### Films with (001) faces: calculated electron affinity, minimum direct gap and ionisation energy

Listed below are the calculated electron affinity, minimum direct gap and ionisation energy of 8 films with (001) faces. The calculations were done with PBE0@PBE in GPAW. We did not relax the structures again. They had already been relaxed with PBEsol.

| crystal | crystal structure | film | electron affinity (eV) | minimum direct gap (eV) | ionisation energy (eV) |
|---|---|---|---|---|---|
| SrF2(001) | Pnma | 3.7 Å | 1.0 | 9.8 | 10.8 |
| SiGeO4(001) | P2_1/c | 4.7 Å | 3.0 | 7.0 | 10.0 |
| ZrO2(001) | Pnma | 6.5 Å | 2.0 | 6.5 | 8.2 |
| MgZnO2(001) | I4_1/amd | 8.5 Å | 2.4 | 5.1 | 6.3 |
| SnF2(001) | P4_12_12 | 6.1 Å | 2.0 | 5.0 | 6.7 |
| ZnO(001) | rock salt | 12.8 Å | 3.6 | 4.5 | 6.9 |
| TaNO(001) | P2_1/c | 5.1 Å | 4.1 | 4.0 | 8.0 |
| BiS2(001) | C2/m | 13.2 Å | 3.2 | 2.7 | 5.7 |

The minimum direct gap ranges from 2.7 eV for BiS2(001) to 9.8 eV for SrF2(001). In most cases, a larger minimum direct gap goes together with a higher ionisation energy. The trend does not hold for MgZnO2(001) and TaNO(001). Although MgZnO2(001) has the larger minimum direct gap of the two (5.1 eV against 4.0 eV), its ionisation energy is lower than that of TaNO(001) (6.3 eV against 8.0 eV).